# Point defects in crystals that contain titanium: outward shift of the neighbours, maximum shift of a host atom and defect formation energy

This table gathers calculated outward shift of the neighbours, maximum shift of a host atom and defect formation energy for 19 point defects in crystals that contain titanium. The calculations were done in VASP with PBE.

```
crystal     crystal structure                                                                 defect  mean outward shift of neighbours (Å)  max. shift of a host atom (Å)  defect formation energy (eV)
HfTi2Si3C6               P31m                                           Ti vacancy, cell of 35 atoms                                  0.00                           0.26                         7.309
TiSiC2                   P3m1                             Ti vacancy (site 2 of 4), cell of 47 atoms                                  0.19                           0.25                         7.226
Ba3Ti2TaO9             P4/mmm                              O vacancy (site 2 of 4), cell of 29 atoms                                  0.18                           0.18                         5.863
TiWC2                    R-3m                                           Ti vacancy, cell of 27 atoms                                  0.03                           0.14                         4.697
PbTiO3                   P4mm  Pb vacancy, +0.5% biaxial strain in the (001) plane, cell of 29 atoms                                  0.10                           0.24                         4.368
Ti2CoNiSi2             Pmn2_1             Si vacancy (next to 1 Co, 3 Ni and 5 Ti), cell of 23 atoms                                 -0.07                           0.18                         3.495
Hf2TiCN2                 P3m1                              N vacancy (site 1 of 4), cell of 35 atoms                                  0.10                           0.17                         2.871
ZrTi2N3                 P-3m1                             N vacancy (next to 6 Ti), cell of 23 atoms                                  0.07                           0.07                         2.616
ZrTiSi2                Pmc2_1             Si vacancy (next to 2 Si, 3 Ti and 4 Zr), cell of 31 atoms                                 -0.02                           0.10                         2.597
TiBe12                 I4/mmm                                           Ti vacancy, cell of 51 atoms                                  0.01                           0.05                         2.320
HfTiN2                 P4/mmm                                           Ti vacancy, cell of 31 atoms                                  0.09                           0.10                         2.305
TiB2                   P6/mmm                                           Ti vacancy, cell of 23 atoms                                  0.00                           0.01                         2.297
TiAl5CoMo              P4/mmm                                           Ti vacancy, cell of 31 atoms                                 -0.03                           0.13                         2.174
TiTaAl4                  Amm2                             Al vacancy (site 3 of 4), cell of 35 atoms                                 -0.03                           0.11                         1.945
Ti4AlMo2Sn               R-3m                                    Ti-on-Sn antisite, cell of 32 atoms                                 -0.08                           0.08                         1.178
Ti4TaNbRu6               I4mm                      Ta-on-Ti antisite (site 3 of 4), cell of 24 atoms                                  0.01                           0.02                         0.947
ZrTi3Si4                   Pm                                    Ti-on-Zr antisite, cell of 32 atoms                                 -0.05                           0.07                         0.280
ZrTiN2                   R-3m                                    Zr-on-Ti antisite, cell of 28 atoms                                  0.05                           0.05                         0.075
TiMoC                    P3m1                                    Ti-on-Mo antisite, cell of 27 atoms                                  0.01                           0.02                        -0.563
```

Crystals with a larger maximum shift of a host atom mostly have a higher defect formation energy as well. The Ti vacancy in TiAl5CoMo and the N vacancy in ZrTi2N3 go against this. Although the Ti vacancy in TiAl5CoMo has the larger maximum shift of a host atom of the two, 0.13 Å against 0.07 Å, its defect formation energy is lower, 2.174 eV against 2.616 eV. The 5 crystals that contain silicon have a mean maximum shift of a host atom of 0.17 Å, the others one of 0.10 Å. The largest maximum shift of a host atom belongs to the Ti vacancy in HfTi2Si3C6 (0.26 Å). The smallest maximum shift of a host atom belongs to the Ti vacancy in TiB2 (0.01 Å).

The defects considered here are neutral, with energies given for atoms exchanged with the pure elements.